### Table of minimum optical phonon frequency and bulk modulus: crystals of space group C2

Below are 14 crystals of space group C2. Their minimum optical phonon frequency and bulk modulus come from PET-MAD-S 1.6 calculations run in UPET.

```
crystal      min. optical phonon at Γ (cm⁻¹)  bulk modulus (GPa)
CaAlInTe2S2                               52               27.44
Al3InCd2Se8                               40               36.06
ZnGa4CdSe8                                43               39.40
Mg10AlTl                                  59               39.86
Cd2Sn2AsP3                                56               59.43
Cd2Ge2AsP3                                61               67.84
Cd2Si2AsP3                                64               73.82
AlIn4As3N2                                75               84.33
Al5Sb2AsN2                               101               89.08
Nb4AsP3                                  139              167.72
Nb8AsP7                                  112              168.20
HfSi2Ge3N8                               105              175.73
In2B3N5                                  102              206.35
TaNb2CN2                                 216              265.90
```

The bulk modulus and the minimum optical phonon frequency tend to go together. A higher bulk modulus usually comes with a higher minimum optical phonon frequency. Compare In2B3N5 and Nb4AsP3: the bulk modulus is 206.35 GPa for In2B3N5 and 167.72 GPa for Nb4AsP3, while the minimum optical phonon frequency is 102 cm⁻¹ and 139 cm⁻¹. So here the higher bulk modulus goes with the lower minimum optical phonon frequency. The 3 crystals that contain niobium have a mean bulk modulus of 200.61 GPa, the others one of 81.76 GPa.